### Films that contain manganese: work function, net spin moment per atom and mean nearest-neighbour distance

Calculations with PBE in VASP were performed for 10 films that contain manganese, and the resulting work function, net spin moment per atom and mean nearest-neighbour distance are collected in the table below.

```json
[
  {"crystal": "TiNb3Mn2(0001)", "crystal structure": "–", "film": "11 Å, Ti at the surface", "work function (eV)": 3.2, "net moment per atom (μB)": 0.1, "mean nearest-neighbour distance (Å)": 2.64},
  {"crystal": "BaMn2P2(101)", "crystal structure": "I4/mmm", "film": "7.3 Å", "work function (eV)": 3.8, "net moment per atom (μB)": 0.9, "mean nearest-neighbour distance (Å)": 2.44},
  {"crystal": "MnNi2Sn(110)", "crystal structure": "Heusler", "film": "8.6 Å", "work function (eV)": 4.4, "net moment per atom (μB)": 1.1, "mean nearest-neighbour distance (Å)": 2.54},
  {"crystal": "MnFeTe2(11-20)", "crystal structure": "P-3m1", "film": "6.2 Å", "work function (eV)": 4.5, "net moment per atom (μB)": 1.6, "mean nearest-neighbour distance (Å)": 2.58},
  {"crystal": "MnFeNi2(110)", "crystal structure": "P4mm", "film": "3.5 Å", "work function (eV)": 4.5, "net moment per atom (μB)": 2.1, "mean nearest-neighbour distance (Å)": 2.42},
  {"crystal": "MnCrSe2(10-10)", "crystal structure": "P-3m1", "film": "6.6 Å", "work function (eV)": 4.6, "net moment per atom (μB)": 2.0, "mean nearest-neighbour distance (Å)": 2.60},
  {"crystal": "MnCoPd2(110)", "crystal structure": "Pmmm", "film": "6.7 Å", "work function (eV)": 4.6, "net moment per atom (μB)": 1.7, "mean nearest-neighbour distance (Å)": 2.61},
  {"crystal": "MnReW2(010)", "crystal structure": "–", "film": "9 Å, Mn at the surface", "work function (eV)": 4.7, "net moment per atom (μB)": 0.7, "mean nearest-neighbour distance (Å)": 2.64},
  {"crystal": "MnNiAs2(11-20)", "crystal structure": "–", "film": "7 Å, Mn at the surface", "work function (eV)": 4.7, "net moment per atom (μB)": 0.6, "mean nearest-neighbour distance (Å)": 2.42},
  {"crystal": "MnSb3P(110)", "crystal structure": "–", "film": "8 Å, P at the surface", "work function (eV)": 4.8, "net moment per atom (μB)": 0.7, "mean nearest-neighbour distance (Å)": 2.49}
]
```

The values of the mean nearest-neighbour distance and of the net spin moment per atom show no evident relation to each other in this table.